### Maximum gap near the Fermi level and substitution energy for a set of boron-doped crystals

Calculations with r2SCAN in VASP were carried out for 10 boron-doped crystals. The table gives the resulting maximum gap near the Fermi level and substitution energy.

| crystal | crystal structure | defect | max. gap near the Fermi level (eV) | substitution energy (eV) |
|---|---|---|---|---|
| BeTeO4 | I-4 | B-doped, cell of 30 atoms | 3.14 | 1.7 |
| Al3GaP2N2 | P3m1 | B-doped, cell of 32 atoms | 0.32 | −0.6 |
| ZnCdSeS | R3m | B-doped, cell of 32 atoms | 1.10 | 3.6 |
| SiGeO4 | Cmmm | B-doped, cell of 48 atoms | 3.92 | 5.8 |
| Si7Ge6C | R3 | B-doped, cell of 28 atoms | 0.74 | 0.9 |
| InP | zinc blende | B-doped, cell of 32 atoms | 1.07 | 1.5 |
| Si3N4 | I-43d | B-doped, cell of 28 atoms | 4.24 | 2.9 |
| Zn3Ga2Se6 | R3 | B-doped, cell of 33 atoms | 1.51 | 3.4 |
| Si3GeO8 | C2 | B-doped, cell of 48 atoms | 5.02 | 4.5 |
| ZnGeAs2 | I-42d | B-doped, cell of 32 atoms | 0.81 | 1.2 |

In most cases, a crystal with a larger maximum gap near the Fermi level also has a higher substitution energy. B-doped BeTeO4 and B-doped ZnCdSeS run against this tendency. B-doped BeTeO4 has the larger maximum gap near the Fermi level of the two (3.14 eV against 1.10 eV), yet its substitution energy is lower (1.7 eV against 3.6 eV). Taking the 3 crystals that contain oxygen as a group gives a mean substitution energy of 4.0 eV, compared with 1.8 eV for the rest of the table. The energies listed are those of neutral defects, referenced to atoms exchanged with the pure elements.